Crystals that contain cobalt compared by net spin moments per atom

For 8 crystals that contain cobalt, the net spin moments per atom listed here come from calculations with LDA, carried out in Quantum ESPRESSO. The geometry of each crystal came from an earlier relaxation with PBE, a method other than the one used for the values here. The mean atomic mass shown alongside follows from the formula alone and is not a calculated result.

```
crystal,structure,net moment per atom (μB),mean atomic mass (u)
MgCoO2,Cm,0.000,28.81
TaNbCo12Mo2,P-6m2,0.000,73.31
Mg4CoO5,Immm,0.300,23.61
Zn4CoO5,Immm,0.302,40.04
Ba2NbCoO6,P4/mmm,0.312,52.25
Li8CoO6,P6_3cm,0.333,14.03
Mg2Co,CdI2 type,0.391,35.85
Sc2FeCoRh2,C2/m,0.488,68.42
```

No consistent relation between the net spin moment per atom and the mean atomic mass emerges from these values.